For 11 crystals that contain magnesium, the volume per atom, elastic constant C11 and elastic constant C13 were computed at the MACE-MPA-0 level with MACE 0.3.16. The values are given in the table. The column for mean atomic mass followed from the composition alone and did not depend on the calculations.

| crystal | structure | volume per atom (Å³) | mean atomic mass (u) | C11 (GPa) | C13 (GPa) |
|---|---|---|---|---|---|
| MgCd3Se4 | P3m1 | 29.505 | 85 | 60 | 26.6 |
| Mg3H2Cl4 | I4/mmm | 22.351 | 24 | 48 | 2.9 |
| MgZr2P3Cl | P4/mmm | 20.365 | 48 | 177 | 20.9 |
| Mg3Cu5SeS7 | P3m1 | 20.358 | 43 | 86 | 41.8 |
| MgTeO | R3 | 17.837 | 56 | 75 | 44.1 |
| Mg5ZnS6 | P4/mmm | 17.564 | 32 | 141 | 43.4 |
| MgTiPd2 | P4/mmm | 16.283 | 71 | 95 | 83.7 |
| MgHfIn2O6 | P-6m2 | 13.085 | 53 | 177 | 91.5 |
| MgZnO2 | P-6m2 | 11.541 | 30 | 188 | 100.3 |
| MgNbC2 | P4/mmm | 11.377 | 35 | 357 | 106.7 |
| MgAl2PbO6 | P4/mmm | 10.748 | 38 | 215 | 102.2 |

The data showed a general tendency for the volume per atom to be smaller where the elastic constant C13 was higher. Against this tendency, the elastic constant C13 of MgCd3Se4 (26.6 GPa) exceeded that of Mg3H2Cl4 (2.9 GPa), while the volume per atom of MgCd3Se4, at 29.505 Å³, was larger than that of Mg3H2Cl4, at 22.351 Å³. Grouping the crystals showed a mean elastic constant C13 of 84.5 GPa for the 4 that contain oxygen, against 46.6 GPa for all others. The highest elastic constant C13 in the table was found for MgNbC2, at 106.7 GPa, and the lowest for Mg3H2Cl4, at 2.9 GPa.